Crystals of space group P3m1: calculated transverse speed of sound, Poisson's ratio and density

Listed below are 10 crystals of space group P3m1 with their transverse speed of sound, Poisson's ratio and density, all calculated with PBE using VASP 6.6.1.

```
crystal    transverse speed of sound (km/s)  Poisson's ratio  density (g/cm³)
MnZnSO                                 2.55           0.3540             4.17
Mg2HgTe2S                              1.71           0.3381             4.77
Zn2BeHgS4                              2.46           0.3083             4.81
Ga3As2N                                2.56           0.2961             5.26
MgSiN2                                 5.22           0.2683             3.01
MgGeN2                                 4.08           0.2679             4.21
Ga3SbAs2                               2.55           0.2409             5.15
Si4GeSn                                3.69           0.2153             3.61
AlBPN                                  6.26           0.2147             2.96
B3P2N                                  6.90           0.1961             3.04
```

Ga3As2N has the highest density in the set, 5.26 g/cm³, while AlBPN has the lowest density, 2.96 g/cm³. As a tendency, the transverse speed of sound and the density move in opposite directions. Compared with Mg2HgTe2S, Ga3As2N goes against the tendency. Its transverse speed of sound is higher (2.56 km/s against 1.71 km/s), but its density is higher (5.26 g/cm³ against 4.77 g/cm³). MnZnSO and Ga3As2N have nearly the same transverse speed of sound (2.55 km/s and 2.56 km/s) but clearly different densities (4.17 g/cm³ and 5.26 g/cm³).